This table holds ionisation energy, band gap and electron affinity of 10 films that contain carbon. None of it is measured. I calculated everything with r2SCAN in VASP. The structures were relaxed beforehand with PBE.

| crystal | crystal structure | film | ionisation energy (eV) | band gap (eV) | electron affinity (eV) |
|---|---|---|---|---|---|
| BaMgC2O6(11-20) | R-3m | 10.2 Å | 6.8 | 4.42 | 2.39 |
| Al2CO(11-20) | P-6m2 | 10.4 Å | 5.4 | 2.77 | 2.65 |
| SiC(110) | zinc blende | 15.5 Å, H-capped | 5.3 | 2.06 | 3.20 |
| SnCO4(100) | I-4 | 9.7 Å | 8.8 | 2.54 | 6.23 |
| SiGe2Sn3C6(010) | Cm | 15.3 Å | 5.1 | 0.64 | 4.50 |
| YIrC2(110) | Amm2 | 8.5 Å | 3.7 | 0.35 | 3.30 |
| Al4C3(11-20) | R-3m | 8.4 Å | 4.9 | 1.20 | 3.69 |
| SiCO4(110) | C222_1 | 4.5 Å | 9.0 | 7.15 | 1.86 |
| HfSiC2(11-20) | R3m | 9.9 Å | 3.8 | 1.00 | 2.80 |
| Si3GeC2(100) | Imm2 | 8.1 Å | 5.4 | 0.41 | 4.96 |

A higher ionisation energy tends to go with a larger band gap, though not in every case. Si3GeC2(100) and Al4C3(11-20) go against this. Si3GeC2(100) has the higher ionisation energy (5.4 eV against 4.9 eV), yet its band gap is smaller: 0.41 eV against 1.20 eV. Mean band gap: 4.22 eV for the 4 crystals that contain oxygen, 0.94 eV for the rest. The band gap ranges from 0.35 eV for YIrC2(110) to 7.15 eV for SiCO4(110).